**Computed band gap and electron affinity for films that contain oxygen**

The table lists 8 films that contain oxygen with their band gap and electron affinity. All values come from vdW-DF2 calculations run in SIESTA 5.4.2. One point on the geometry. The structures come from an earlier relaxation with PBE.

```
crystal         crystal structure    film  band gap (eV)  electron affinity (eV)
KCaCO3F(11-20)              P-6m2   7.7 Å           3.76                     2.1
BaSeO4(100)                  Pnma  13.7 Å           3.33                     2.4
MgTi2O5(001)                 Cmcm   5.1 Å           2.68                     3.4
LiNbO3(10-11)                 R-3   8.7 Å           3.55                     4.0
SiGeO4(110)                C222_1  10.2 Å           3.73                     4.9
TiVO4(010)                   Cmmm   6.6 Å           0.17                     5.5
GeSnO4(010)                  Cmmm   6.6 Å           1.07                     6.8
TiGeO4(010)                  Cmmm  16.3 Å           0.94                     6.9
```

Now compare the electron affinity with the band gap. Crystals whose electron affinity is larger mostly have a smaller band gap. This is a tendency, not a strict rule. Compare SiGeO4(110) with BaSeO4(100). The electron affinity is 4.9 eV for SiGeO4(110) and 2.4 eV for BaSeO4(100). The band gap is 3.73 eV for SiGeO4(110) and 3.33 eV for BaSeO4(100). So here the trend breaks, since the band gap of SiGeO4(110) is larger. TiGeO4(010) has the largest electron affinity here, 6.9 eV. KCaCO3F(11-20) has the smallest, 2.1 eV. 3 of the crystals contain germanium. Their average electron affinity comes to 6.2 eV. The other crystals average 3.5 eV.